## Results for films with (110) faces: minimum direct gap, electron affinity and ionisation energy

For 6 films with (110) faces, the minimum direct gap, electron affinity and ionisation energy were calculated with LDA using GPAW with local orbitals, and the results are collected in the table below. All structures were first relaxed with rev-vdW-DF2 and then used unchanged in the calculations.

| crystal | film | minimum direct gap (eV) | electron affinity (eV) | ionisation energy (eV) |
|---|---|---|---|---|
| GePb2Se3(110) | 13 Å, Ge at the surface | 0.49 | 4.798 | 5.290 |
| SnPb2Se3(110) | 13 Å, Sn at the surface | 0.75 | 4.295 | 5.037 |
| PbSnS2(110) | 8 Å, Sn at the surface | 1.20 | 3.979 | 5.050 |
| PbSe(110) | 13 Å, Pb at the surface | 0.78 | 3.962 | 4.744 |
| MgSn2PbS4(110) | 12 Å, Mg at the surface | 1.10 | 3.607 | 4.530 |
| PbS(110) | 8 Å, Pb at the surface | 1.27 | 3.522 | 4.718 |

In terms of electron affinity, the extremes are GePb2Se3(110) (4.798 eV) and PbS(110) (3.522 eV). There is a broad tendency for a larger electron affinity to go with a higher ionisation energy. SnPb2Se3(110) and PbSnS2(110) go against this tendency. SnPb2Se3(110) has the larger electron affinity (4.295 eV against 3.979 eV), yet its ionisation energy is lower (5.037 eV against 5.050 eV). The 3 crystals that contain sulfur have a mean electron affinity of 3.703 eV, compared with 4.352 eV for the rest.